For 6 films with (11-20) faces that contain fluorine the table gives surface energy and band gap, each value calculated at the LDA level with Quantum ESPRESSO.

| crystal | crystal structure | film | surface energy (J/m²) | band gap (eV) |
|---|---|---|---|---|
| RbLaF4(11-20) | R-3m | 8.3 Å | 0.50 | 5.9 |
| CaHfO2F2(11-20) | R3m | 7.3 Å | 0.85 | 4.7 |
| TiClF(11-20) | P6_3/mmc | 6.1 Å | -0.16 | 0.0 |
| Sr2CaF6(11-20) | P-3m1 | 3.9 Å | 0.64 | 6.0 |
| Ag2F(11-20) | CdI2 type | 4.3 Å | 1.07 | 0.0 |
| NaYF4(11-20) | R-3m | 5.7 Å | 0.71 | 5.9 |

If you try to line up the band gaps against the surface energies, no clear pattern comes out for these crystals.